**Computed Young's modulus, lattice parameter a and bulk modulus for a set of crystals of space group Pmmm that contain sulfur**

The following table collects Young's modulus, lattice parameter a and bulk modulus for 12 crystals of space group Pmmm that contain sulfur. These are calculated values, obtained with PET-OMAD-S using UPET 0.3.1.

```json
[
  {"crystal": "Sn3Pb3Te5S", "Young's modulus (GPa)": 55.38, "a (Å)": 4.434, "bulk modulus (GPa)": 43.17},
  {"crystal": "Pb8Te7S", "Young's modulus (GPa)": 54.44, "a (Å)": 4.508, "bulk modulus (GPa)": 47.86},
  {"crystal": "Pb4Se3S", "Young's modulus (GPa)": 59.16, "a (Å)": 4.277, "bulk modulus (GPa)": 48.80},
  {"crystal": "Sn8Te7S", "Young's modulus (GPa)": 57.97, "a (Å)": 4.394, "bulk modulus (GPa)": 50.17},
  {"crystal": "SnPb3Se2S2", "Young's modulus (GPa)": 62.64, "a (Å)": 4.222, "bulk modulus (GPa)": 52.28},
  {"crystal": "Cd8Te7S", "Young's modulus (GPa)": 59.14, "a (Å)": 4.184, "bulk modulus (GPa)": 55.54},
  {"crystal": "Mg2Sn2TeSe2S", "Young's modulus (GPa)": 74.11, "a (Å)": 4.050, "bulk modulus (GPa)": 56.66},
  {"crystal": "Ge8Te7S", "Young's modulus (GPa)": 79.34, "a (Å)": 4.127, "bulk modulus (GPa)": 59.13},
  {"crystal": "Ge4Se3S", "Young's modulus (GPa)": 83.50, "a (Å)": 3.889, "bulk modulus (GPa)": 63.20},
  {"crystal": "Pt3PbS4", "Young's modulus (GPa)": 35.26, "a (Å)": 3.463, "bulk modulus (GPa)": 83.90},
  {"crystal": "Pt3GeS4", "Young's modulus (GPa)": 53.77, "a (Å)": 3.434, "bulk modulus (GPa)": 84.84},
  {"crystal": "Pt3SnS4", "Young's modulus (GPa)": 65.27, "a (Å)": 3.445, "bulk modulus (GPa)": 88.87}
]
```

Crystals with a larger lattice parameter a tend to have a lower bulk modulus. An exception is Pb8Te7S. Its lattice parameter a (4.508 Å) is larger than that of Sn3Pb3Te5S (4.434 Å), while its bulk modulus (47.86 GPa) is higher than that of Sn3Pb3Te5S (43.17 GPa). A clear trend appears in Ge8Te7S 4.127 Å, Sn8Te7S 4.394 Å, Pb8Te7S 4.508 Å, where only one element changes down a group: the lattice parameter a increases from each crystal to the next. Among the crystals in the table, Pb8Te7S has the largest lattice parameter a (4.508 Å), and Pt3GeS4 has the smallest lattice parameter a (3.434 Å).

It should be kept in mind that these calculations say nothing about whether every crystal here can be made. Some are known only as calculated structures.